Crystals that contain lanthanum: formation energy, density and mean nearest-neighbour distance

Below are formation energy, density and mean nearest-neighbour distance for 8 crystals that contain lanthanum. The values were computed with PBEsol, using the unnamed plane-wave code. Mean atomic mass: from the formula, not from the calculations.

```
crystal,structure,formation energy (eV/atom),density (g/cm³),mean nearest-neighbour distance (Å),mean atomic mass (u)
LaCl3,Fm-3m,-2.180,4.755,3.030,61.31
La2InNi2,P4/mbm,-0.434,7.856,2.779,102.01
LaCeCu2Sn2,P-6m2,-0.522,7.702,2.807,107.26
La2TiInO6,P4/mmm,-2.747,6.859,2.132,53.65
LaNbPb2O6,Pmm2,-2.214,7.160,2.077,74.22
LaYGa4Pt4,P4mm,-0.965,11.575,2.623,128.70
LaAuSn,P6_3mc,-0.901,9.966,2.921,151.53
LaAgTeO,P3m1,-1.498,6.452,2.426,97.59
```

Crystals with a higher formation energy mostly have a higher mean atomic mass as well. Compare La2InNi2 and LaYGa4Pt4: formation energy −0.434 eV/atom against −0.965 eV/atom, mean atomic mass 102.01 u against 128.70 u. Here the higher formation energy comes with a mean atomic mass that is lower.